For 9 crystals that contain yttrium, the net spin moment per atom and band gap on the k-point mesh given below were calculated with r2SCAN in VASP. All structures were first relaxed with PBE+U and then used for these calculations. A gap below 0.1 eV counts as zero. The mean atomic mass is not a calculated result but follows directly from the chemical formula.

```
crystal             net moment per atom (μB)  gap on the k-point mesh (eV)  mean atomic mass (u)
BaY2FeO5 (P4/mbm)                      0.444                           1.4                  50.1
NaYCr2O6 (Pmn2_1)                      0.400                           0.1                  31.2
YV3CuO8 (P3m1)                         0.231                           0.4                  33.3
Y2Mn3Sb3O14 (C2/m)                     0.182                           0.8                  42.4
Y2MnFeO6 (P2_1/c)                      0.100                           0.0                  38.5
YCrO3 (Pnma)                           0.000                           2.4                  37.8
YMn2SbO6 (R3)                          0.000                           1.6                  41.7
YNbMn2O6 (P2_1/c)                      0.000                           2.4                  38.8
YNb2FeO8 (P2/c)                        0.000                           2.0                  38.2
```

Ordered by net spin moment per atom, the crystals fall roughly into the reverse order of band gap on the k-point mesh. The trend does not hold for BaY2FeO5 relative to Y2MnFeO6. The net spin moment per atom is larger for BaY2FeO5 (0.444 μB) than for Y2MnFeO6 (0.100 μB), while the band gap on the k-point mesh is larger for BaY2FeO5 (1.4 eV) than for Y2MnFeO6 (0.0 eV).